Listed below are the band gaps of 12 crystals that contain sulfur. The numbers come from calculations with G0W0@r2SCAN as the method and VASP 6.6.1 as the code. The geometries come from a prior relaxation with HSE06, a method other than the one used for the properties. The mean atomic mass is given for reference and is obtained from the formula alone.

| crystal | structure | mean atomic mass (u) | band gap (eV) |
|---|---|---|---|
| MgS | P3m1 | 28 | 5.3 |
| Mg2InAgS4 | I-42m | 50 | 3.1 |
| Zr2HfTiS2O6 | C2 | 47 | 2.9 |
| CuBS2 | I-42d | 35 | 2.4 |
| Cd4SeS3 | Cm | 78 | 2.0 |
| GaCuS2 | I-42d | 49 | 1.7 |
| CdCu2SiSe2S2 | Fmm2 | 61 | 1.4 |
| Cd4Te2SeS | Cm | 102 | 1.4 |
| CdPb5S6 | C2/m | 112 | 1.3 |
| CdCu2SnSe2S2 | Pc | 73 | 0.4 |
| CdCu2SnSe2S2 | Amm2 | 73 | 0.3 |
| CdCu2SnSe2S2 | C2 | 73 | 0.3 |

For the 7 crystals that contain cadmium, the band gap averages 1.0 eV. The others average 3.1 eV. In most pairs of crystals, the one with the larger band gap has the lower mean atomic mass. The tendency does not hold for Cd4Te2SeS compared with CdCu2SnSe2S2 (Amm2). With 1.4 eV its band gap is larger than the 0.3 eV of CdCu2SnSe2S2 (Amm2), while its mean atomic mass of 102 u is higher than 73 u. The comparison of Cd4SeS3 with CdCu2SiSe2S2 shows yet another exception of the same kind. With 2.0 eV, Cd4SeS3 has the larger band gap (against 1.4 eV for CdCu2SiSe2S2), and still its mean atomic mass, 78 u, is higher than the 61 u obtained for CdCu2SiSe2S2.

Whether each of these crystals can actually be made is not something these calculations answer. Some of them exist only on paper.